### Elemental crystals: volume per atom and density

Calculated volume per atom and density are tabulated for 14 elemental crystals. Calculations were done with SCAN in VASP.

| crystal | volume per atom (Å³) | density (g/cm³) |
|---|---|---|
| Se (P3_121) | 28.242 | 4.64 |
| Zn (fcc) | 13.883 | 7.82 |
| As (R-3m) | 21.690 | 5.74 |
| Nb (fcc) | 18.818 | 8.20 |
| Ge (diamond) | 22.951 | 5.25 |
| Si (P4_32_12) | 18.133 | 2.57 |
| Sb (P4/mmm) | 29.146 | 6.94 |
| Bi (fcc) | 30.911 | 11.23 |
| As (Pm-3m) | 19.579 | 6.35 |
| In (P6/mmm) | 26.744 | 7.13 |
| Mn (fcc) | 10.295 | 8.86 |
| C (P4_32_12) | 5.567 | 3.58 |
| Co (fcc) | 10.711 | 9.14 |
| Te (P3_121) | 33.683 | 6.29 |

Te has the largest volume per atom in the table, at 33.683 Å³. C has the smallest, at 5.567 Å³. Knowing the volume per atom of a crystal here says little about its density. Density = mean atomic mass / volume per atom. For mass in u and volume in Å³, a factor of 1.6605 converts the result to g/cm³.